**Table of transverse speed of sound and Young's modulus for crystals that contain barium**

Calculated values of transverse speed of sound and Young's modulus are tabulated for 16 crystals that contain barium. The method is PBEsol and the program GPAW 26.7.0.

| crystal | transverse speed of sound (km/s) | Young's modulus (GPa) |
|---|---|---|
| KBaNbPbO6 (F-43m) | 3.52 | 210 |
| BaSn2 (P-3m1) | 1.80 | 49 |
| BaSrTiO4 (I4mm) | 3.44 | 169 |
| Ba2AlGaSi2H2 (Cm) | 3.06 | 98 |
| BaTiSO2 (P4/mmm) | 3.77 | 185 |
| Ba2SrSi6 (P-3m1) | 3.06 | 94 |
| BaLiH3 (cubic perovskite) | 3.29 | 95 |
| BaMg2As2 (P-3m1) | 2.88 | 85 |
| BaSrTe2O6 (Pm) | 1.81 | 49 |
| BaSrPb4 (P2/m) | 1.40 | 42 |
| BaS2 (C2/c) | 1.82 | 35 |
| Ba4Se3O (Pm-3m) | 2.23 | 63 |
| BaPd2 (cubic Laves) | 1.86 | 86 |
| BaAl2 (cubic Laves) | 2.79 | 80 |
| BaPt2 (cubic Laves) | 1.85 | 128 |
| BaF2 (fluorite) | 2.23 | 65 |

On the whole, the Young's modulus is higher where the transverse speed of sound is higher. The tendency does not hold for BaMg2As2 and BaPt2. Although BaMg2As2 has the higher transverse speed of sound of the two (2.88 km/s, 1.85 km/s), its Young's modulus of 85 GPa is lower than the 128 GPa of BaPt2.